## Calculated lattice parameter a and density of crystals with the rock-salt structure

For 10 crystals with the rock-salt structure, the lattice parameter a and density were calculated with LAK in VASP 6.6.1. The values are collected in the following table. The mean atomic mass in the table is not a calculated result but follows directly from the chemical formula.

| crystal | a (Å) | mean atomic mass (u) | density (g/cm³) |
|---|---|---|---|
| GeC | 4.3584 | 42 | 6.8 |
| HfC | 4.6625 | 95 | 12.5 |
| InTe | 6.3897 | 121 | 6.2 |
| YN | 4.9384 | 51 | 5.7 |
| PbO | 5.3155 | 112 | 9.9 |
| BeO | 3.6358 | 13 | 3.5 |
| CsCl | 6.9635 | 84 | 3.3 |
| SnSe | 6.1702 | 99 | 5.6 |
| CsI | 7.7572 | 130 | 3.7 |
| AlAs | 5.2822 | 51 | 4.6 |

Crystals with a higher mean atomic mass tend to have a larger lattice parameter a as well. One counterexample is PbO, whose mean atomic mass of 112 u is higher than that of CsCl (84 u). Its lattice parameter a of 5.3155 Å is nevertheless smaller than the 6.9635 Å found for CsCl.